**Calculated maximum atomic spin moment, density and degree of spin polarisation near the Fermi level for a set of crystals of the Cu3Au type**

VASP calculations with optB88-vdW give the maximum atomic spin moment, density and degree of spin polarisation near the Fermi level of the 8 crystals of the Cu3Au type listed here.

```
crystal	max. spin moment of an atom (μB)	density (g/cm³)	degree of spin polarisation (%)
FeCo3	2.53	8.803	60.21
TiCu3	0.74	7.348	32.83
ZnNi3	0.43	8.786	41.28
Co3W	0.28	12.955	13.55
FeNi3	2.84	8.730	62.33
FeCu3	2.55	8.481	85.56
FeIr3	2.71	18.646	29.74
Fe3As	2.46	8.040	21.69
```

Here the density does not follow the degree of spin polarisation near the Fermi level in any evident way. FeIr3 has the highest density (18.646 g/cm³), TiCu3 the lowest (7.348 g/cm³).